Listed are 8 films that contain aluminium and their band gap and electron affinity. The calculations used PBE and were carried out in CP2K 2026.2. Before these calculations, the structures had been relaxed with r2SCAN.

| crystal | crystal structure | film | band gap (eV) | electron affinity (eV) |
|---|---|---|---|---|
| LuScAlN3(010) | Imm2 | 4.5 Å | 1.042 | 2.28 |
| Sc2AlN3(001) | C2/m | 17.7 Å | 0.643 | 2.87 |
| Li3Al2GaO6(010) | C2/m | 4.3 Å | 2.432 | 3.03 |
| Al2O3(11-20) | R3m | 10.6 Å | 3.450 | 3.12 |
| AlGa2As3(100) | Imm2 | 4.0 Å | 1.754 | 3.65 |
| AlGa2InSb4(11-20) | R3m | 8.8 Å | 0.760 | 3.82 |
| ScAlIn2N4(010) | Cm | 5.1 Å | 0.940 | 3.86 |
| Al3AsPN(11-20) | P3m1 | 3.7 Å | 1.657 | 4.01 |

At one end of the electron affinity column stands Al3AsPN(11-20) with 4.01 eV. At the other end stands LuScAlN3(010) with 2.28 eV. The electron affinity does not follow the band gap in any consistent way here. The mean electron affinity is 3.00 eV for the 3 crystals that contain scandium and 3.53 eV for all others.